**Crystals of space group P4_2/n: volume per atom, formation energy and lattice parameter c**

The table below lists volume per atom, formation energy and lattice parameter c for 10 crystals of space group P4_2/n, calculated with PBE in VASP 6.6.1. The mean atomic mass column is derived from the formula and was not calculated.

| crystal | volume per atom (Å³) | formation energy (eV/atom) | c (Å) | mean atomic mass (u) |
|---|---|---|---|---|
| YFe4B4 | 10.2 | -0.489 | 3.816 | 39.5 |
| PrCr4C4 | 10.6 | 0.020 | 3.772 | 44.1 |
| PrFe4B4 | 10.6 | -0.421 | 3.802 | 45.3 |
| NdFe4B4 | 10.5 | -0.437 | 3.803 | 45.7 |
| NdFe4C4 | 10.0 | 0.060 | 3.580 | 46.2 |
| PrCo4B4 | 10.6 | -0.448 | 3.793 | 46.7 |
| YMn4Si4 | 14.6 | -0.352 | 4.403 | 46.8 |
| NdNi4C4 | 10.6 | 0.130 | 3.740 | 47.5 |
| DyFe4C4 | 9.7 | 0.022 | 3.585 | 48.2 |
| TmCo4C4 | 9.8 | 0.084 | 3.589 | 50.3 |

The largest lattice parameter c in the table belongs to YMn4Si4 at 4.403 Å, the smallest to NdFe4C4 at 3.580 Å. Lattice parameter c generally runs against formation energy: crystals whose formation energy is higher mostly have a smaller lattice parameter c. An exception: YMn4Si4 has a formation energy of -0.352 eV/atom against -0.448 eV/atom for PrCo4B4, so the higher value, but a lattice parameter c of 4.403 Å against 3.793 Å, which is larger. NdNi4C4 and NdFe4C4 also break the tendency. NdNi4C4 has the higher formation energy of the two, 0.130 eV/atom against 0.060 eV/atom, but its lattice parameter c of 3.740 Å is larger than the 3.580 Å of NdFe4C4. Of the crystals, 5 contain carbon. Their lattice parameter c averages 3.653 Å, against 3.923 Å for the remainder.